Here are 11 crystals that contain iodine with their effective electron mass and band gap, calculated with LDA using PySCF. For the geometries, I used structures relaxed with PBEsol. Unlike the other columns, the mean atomic mass is simply worked out from the formula.

```
crystal               structure  mean atomic mass (u)  electron mass (mₑ)  band gap (eV)
K3IO                      Pm-3m                    52               0.295            1.0
Cs3Rb3IBr2Cl3              Cmm2                    87               0.293            3.9
InAgI2                   I4/mcm                   119               0.353            0.4
CsSrI3         cubic perovskite                   120               0.303            3.3
RbPbI2Br                 P4/mmm                   125               0.143            1.1
CsBaI3         cubic perovskite                   130               0.342            3.1
InTlAg2I4                  I422                   130               0.363            0.7
BaI2                       Pnma                   130               0.629            3.5
TlPbI2Br                 P4/mmm                   149               0.116            0.9
TlPbI2Br                 P2_1/m                   149               0.275            1.5
TlPbI3         cubic perovskite                   158               0.128            1.0
```

In terms of band gap, the range runs from 0.4 eV for InAgI2 up to 3.9 eV for Cs3Rb3IBr2Cl3. Between the mean atomic mass and the band gap there is no clear connection in these results. With 119 u for InAgI2 and 120 u for CsSrI3, the mean atomic mass is close, but the band gap comes out at 0.4 eV and 3.3 eV respectively. A mean band gap of 3.4 eV holds for the 3 crystals that contain caesium, compared with 1.3 eV for the others.